## Table of elastic constant C44 and elastic constant C33 for crystals of space group R32

The table lists 9 crystals of space group R32 with their elastic constant C44 and elastic constant C33. We calculate all values with PET-OMat-S in UPET.

\begin{tabular}{lrr}
\hline
crystal & C44 (GPa) & C33 (GPa) \\
\hline
LiTiC2O6 & 9 & 123.5 \\
Ag5Bi & 22 & 106.2 \\
Zr3Ta2Al & 24 & 211.2 \\
SiO2 & 41 & 227.8 \\
Cr3Mo3Pb2 & 51 & 182.7 \\
Cr3Mo3Sn2 & 83 & 254.6 \\
Cr3Ga2Mo3 & 106 & 338.0 \\
Cr3Mo3Ge2 & 111 & 378.8 \\
Ti2TaN3 & 161 & 701.5 \\
\hline
\end{tabular}

The elastic constant C33 ranges from 106.2 GPa for Ag5Bi to 701.5 GPa for Ti2TaN3. The table shows a trend. The elastic constant C44 is usually higher in crystals whose elastic constant C33 is higher. Ag5Bi has an elastic constant C33 of 106.2 GPa and an elastic constant C44 of 22 GPa. LiTiC2O6 has a higher elastic constant C33, 123.5 GPa. Its elastic constant C44, 9 GPa, is nonetheless lower. This pair goes against the trend.